Each of the 13 crystals that contain sulfur in this table has its band gap and volume per atom from a PBEsol calculation run in VASP.

| crystal | structure | band gap (eV) | volume per atom (Å³) |
|---|---|---|---|
| SrCa4S5 | R-3m | 2.152 | 23.2 |
| La8TeSe2SO8 | C2/m | 2.120 | 20.4 |
| ZnIn2S4 | P-42m | 1.463 | 23.4 |
| NaAlHg2S4 | I-42m | 0.949 | 23.9 |
| WSO6 | P42_12 | 0.557 | 13.6 |
| Sn2SeS | P2_1/c | 0.554 | 24.8 |
| Cu3SbS4 | P-43m | 0.000 | 19.0 |
| ZnPb2SeS2 | P3m1 | 0.000 | 23.0 |
| Cd8Te7S | Pmmm | 0.000 | 26.2 |
| TiSnS4 | Cmmm | 0.000 | 21.0 |
| Y3PbS4 | Pm-3m | 0.000 | 21.7 |
| La2SnS2N2 | P-6m2 | 0.000 | 20.0 |
| TaVS5 | P-1 | 0.000 | 18.3 |

Of all the crystals listed, Cd8Te7S has the largest volume per atom (26.2 Å³) and WSO6 the smallest volume per atom (13.6 Å³). Set against each other, the band gaps and volumes per atom of these crystals scatter without a clear pattern. With band gaps of 0.557 eV and 0.554 eV, WSO6 and Sn2SeS are almost level in band gap, but not in volume per atom, where they reach 13.6 Å³ and 24.8 Å³.

Band gaps calculated with PBEsol are usually smaller than measured ones.